## Point defects in crystals that contain selenium: gap between filled and empty levels and defect formation energy

I calculated the gap between filled and empty levels and defect formation energy of 7 point defects in crystals that contain selenium with r2SCAN, using VASP, and collected the results in the table below.

| crystal | crystal structure | defect | gap between filled and empty levels (eV) | defect formation energy (eV) |
|---|---|---|---|---|
| Na3CaYSe4 | P-43m | Ca-on-Y antisite, cell of 36 atoms | 0.000 | 1.893 |
| ZnHg3Se2S2 | Pmm2 | Zn vacancy, cell of 31 atoms | 0.000 | 3.229 |
| ScSbTe2Se | – | Se-on-Sb antisite, sheet, cell of 35 atoms | 0.000 | 1.682 |
| Cd3Hg2Se2S3 | R3m | Se vacancy (next to 4 Cd), cell of 39 atoms | 0.485 | 2.872 |
| ZnCdSe2 | R3m | Cd interstitial, cell of 29 atoms | 0.807 | 2.309 |
| Cd3SeS2 | P3m1 | Ne interstitial, cell of 55 atoms | 1.172 | 0.824 |
| Cd2SeS | P3m1 | Se vacancy (site 2 of 2), cell of 31 atoms | 1.325 | 3.086 |

The mean gap between filled and empty levels comes to 0.947 eV over the 4 crystals that contain cadmium, and to 0.000 eV over all others. Across this table, the defect formation energy shows no clear dependence on the gap between filled and empty levels.

All defects I list are neutral. Their energies assume that atoms are exchanged with the pure elements.